**Computed ionisation energy and band gap across films that contain indium**

Calculations with LDA, carried out in CP2K 2026.2, give the ionisation energy and band gap of the 14 films that contain indium listed below. Before these calculations, all structures were relaxed with PBE.

| crystal | crystal structure | film | ionisation energy (eV) | band gap (eV) |
|---|---|---|---|---|
| Sc2InN3(10-10) | P-3m1 | 8.4 Å | 4.122 | 0.306 |
| GaInSbAs(100) | Pmm2 | 15.3 Å | 4.663 | 0.206 |
| InSb(110) | zinc blende | 9.4 Å | 4.736 | 0.649 |
| Ga2In3As4P(100) | Imm2 | 6.3 Å | 5.029 | 0.328 |
| Al2GaIn2Sb5(100) | Imm2 | 4.5 Å | 5.158 | 1.172 |
| In2CS(11-20) | R3m | 7.7 Å | 5.162 | 0.482 |
| Al2GaIn2As5(11-20) | R3m | 6.3 Å | 5.233 | 0.447 |
| GaInAs2(010) | Cm | 4.2 Å | 5.256 | 1.427 |
| In2Te2S(010) | Cm | 4.3 Å | 5.489 | 1.467 |
| InN(110) | zinc blende | 8.9 Å | 5.571 | 0.411 |
| AlGaInN3(11-20) | P3m1 | 9.9 Å | 5.647 | 0.911 |
| Al2GaInN4(11-20) | P3m1 | 8.1 Å | 5.764 | 1.250 |
| ScInO3(0001) | R-3 | 19.4 Å | 6.533 | 2.711 |
| In2O3(0001) | R-3c | 9.8 Å | 6.907 | 1.223 |

On the whole, a larger band gap goes with a higher ionisation energy in this table. For Al2GaIn2Sb5(100) and InN(110) the tendency does not hold. With 1.172 eV, the band gap of Al2GaIn2Sb5(100) is larger than the 0.411 eV of InN(110), yet its ionisation energy, 5.158 eV, is lower than 5.571 eV. In the comparison of GaInAs2(010) with AlGaInN3(11-20), the tendency is broken once more. Here GaInAs2(010) has the larger band gap of the two, at 1.427 eV against 0.911 eV, whereas its ionisation energy of 5.256 eV is lower than the 5.647 eV of AlGaInN3(11-20). Among these crystals, the highest ionisation energy belongs to In2O3(0001) (6.907 eV) and the lowest ionisation energy to Sc2InN3(10-10) (4.122 eV). Averaged over the 3 crystals that contain antimony, the ionisation energy is 4.852 eV. For the remaining crystals the mean is 5.519 eV.